VASP calculations at the PBE+D3 level were carried out for 10 crystals that contain cadmium, and the resulting band gaps are tabulated below. Mean atomic masses are obtained from the formulas alone and were not calculated.

| crystal | structure | mean atomic mass (u) | band gap (eV) |
|---|---|---|---|
| CdHgTeSe | Pmm2 | 130 | 0.0 |
| CdSe | zinc blende | 96 | 0.6 |
| CdSnAs2 | I-42d | 95 | 0.0 |
| Sr3Cd | Fm-3m | 94 | 0.0 |
| CdCu | P4mm | 88 | 0.0 |
| CdSnAsP | I2_12_12_1 | 84 | 0.0 |
| CdS | wurtzite | 72 | 1.2 |
| CdS | P6_3mc | 72 | 1.1 |
| CdCl2 | R-3m | 61 | 3.4 |
| CdF2 | fluorite | 50 | 2.9 |

Where the mean atomic mass is higher, the band gap is, as a rule, smaller. This tendency is not followed by CdSe and CdCu. Although CdSe has the higher mean atomic mass (96 u against 88 u), its band gap is larger (0.6 eV against 0.0 eV).